Computed work function and surface energy of films with (11-20) faces

Calculated values (PBEsol, GPAW 26.7.0) of the work function and surface energy are listed for 7 films with (11-20) faces.

\begin{tabular}{lrrrr}
\hline
crystal & crystal structure & film & work function (eV) & surface energy (J/m²) \\
\hline
In2Bi(11-20) & P6\_3/mmc & 5.4 Å & 4.31 & 0.367 \\
NiGe(11-20) & R-3m & 5.6 Å & 4.58 & 1.058 \\
Ti2S2O(11-20) & P-6m2 & 6.7 Å & 4.29 & 1.090 \\
Al7Ni(11-20) & P-6m2 & 5.7 Å & 4.09 & 1.232 \\
Al2Cu(11-20) & CdI2 type & 7.1 Å & 4.25 & 1.270 \\
AlCo(11-20) & WC type & 5.4 Å & 4.20 & 2.225 \\
NbN(11-20) & WC type & 7.4 Å & 4.12 & 3.225 \\
\hline
\end{tabular}

- The surface energy tends to be lower where the work function is larger.
- AlCo(11-20) and Al7Ni(11-20) go against this. AlCo(11-20) has the larger work function (4.20 eV against 4.09 eV), yet its surface energy is higher: 2.225 J/m² against 1.232 J/m².
- For the 3 crystals that contain aluminium, the work function averages 4.18 eV. For the remaining crystals it averages 4.33 eV.